### Calculated values of density and formation energy for crystals of space group P4/mmm

Here I collect 9 crystals of space group P4/mmm and give their density and formation energy, each calculated with r2SCAN using the unnamed code.

```
crystal     density (g/cm³)  formation energy (eV/atom)
TiAlPt2                13.1                       -1.03
HfNbSiC                 8.7                       -0.17
ZnFe2Co4Si              8.3                       -0.28
ZrHfTi2N4               8.1                       -1.88
V2Ni2N                  7.1                       -0.41
LuYTi2O6                6.6                       -3.17
LaAl2SbO6               6.4                       -2.80
Ca2Co2O5                4.6                       -2.00
Al7Sn                   3.7                        0.12
```

The density and the formation energy do not appear to be related in any clear way here.

Calculations of this kind do not show whether all of these crystals can be made, and some of them exist only on paper.